For 7 point defects in crystals that contain oxygen, the maximum atomic spin moment, maximum gap near the Fermi level and defect formation energy were calculated with PBEsol using GPAW, and the results are gathered in the following table.

| crystal | crystal structure | defect | max. spin moment of an atom (μB) | max. gap near the Fermi level (eV) | defect formation energy (eV) |
|---|---|---|---|---|---|
| MnP2O6 | P-31m | O vacancy, cell of 26 atoms | 4.4 | 1.585 | 5.1 |
| MnNiO3 | R-3 | O vacancy, cell of 39 atoms | 3.0 | 0.275 | 3.5 |
| ZrHfGe2O8 | P422 | Ge vacancy, cell of 23 atoms | 0.4 | 3.189 | 11.4 |
| HfTi3O8 | P2/m | O vacancy (site 3 of 4), cell of 23 atoms | 0.4 | 2.327 | 5.5 |
| SnSiO4 | Cmmm | Si vacancy, +1.5% biaxial strain in the (010) plane, cell of 23 atoms | 0.3 | 1.932 | 13.0 |
| In2SiGeO7 | Cm | In vacancy, cell of 32 atoms | 0.3 | 2.141 | 9.6 |
| Ba2Hf7O16 | R-3 | Hf vacancy (6-fold site), cell of 24 atoms | 0.3 | 4.384 | 18.6 |

Within this set, the Hf vacancy in Ba2Hf7O16 has the largest maximum gap near the Fermi level, at 4.384 eV, whereas the O vacancy in MnNiO3 has the smallest maximum gap near the Fermi level, at 0.275 eV. Looking across the table, the maximum gap near the Fermi level is mostly larger where the defect formation energy is higher, even if this does not hold for every pair of crystals. An exception can be seen in the Si vacancy in SnSiO4 compared with the O vacancy in HfTi3O8, since the Si vacancy in SnSiO4 has a higher defect formation energy (13.0 eV as opposed to 5.5 eV) but a smaller maximum gap near the Fermi level (1.932 eV as opposed to 2.327 eV). The mean maximum gap near the Fermi level is 3.300 eV among the 3 crystals that contain hafnium and 1.483 eV among those that do not. Here the defects carry no charge, and their energies are defined with respect to atoms exchanged with the pure elements.